Below are calculated values of Fermi velocity and volume per atom for 9 crystals of space group P3m1 that contain platinum. The calculations used PBE in Quantum ESPRESSO.

| crystal | mean Fermi velocity (×10⁵ m/s) | volume per atom (Å³) |
|---|---|---|
| PdPtSbI | 5.17 | 23.068 |
| PdPtBiSb | 7.01 | 22.361 |
| FePdPt | 4.58 | 14.545 |
| AlCuPt2 | 5.93 | 14.520 |
| AlCuPt | 6.92 | 14.328 |
| CoCuPt | 3.61 | 13.169 |
| FeCoPt | 2.67 | 13.163 |
| FeNiPt | 3.99 | 13.131 |
| FeNi2Pt | 2.57 | 12.649 |

PdPtSbI has the largest volume per atom in the table, at 23.068 Å³. FeNi2Pt has the smallest, at 12.649 Å³. Sorting by Fermi velocity roughly sorts by volume per atom in the same direction. The match is not exact. Compare AlCuPt with PdPtSbI. The Fermi velocity of AlCuPt is higher, at 6.92 ×10⁵ m/s versus 5.17 ×10⁵ m/s. Its volume per atom, at 14.328 Å³ versus 23.068 Å³, is smaller all the same. A similar Fermi velocity does not mean a similar volume per atom. PdPtBiSb has 7.01 ×10⁵ m/s and 22.361 Å³, while AlCuPt has 6.92 ×10⁵ m/s and 14.328 Å³. Split the table into the 3 crystals that contain palladium and the rest. The mean volume per atom is 19.991 Å³ for the first group and 13.493 Å³ for the second. Measured volumes are usually slightly smaller than those from PBE. So the densities here are likely slightly too low.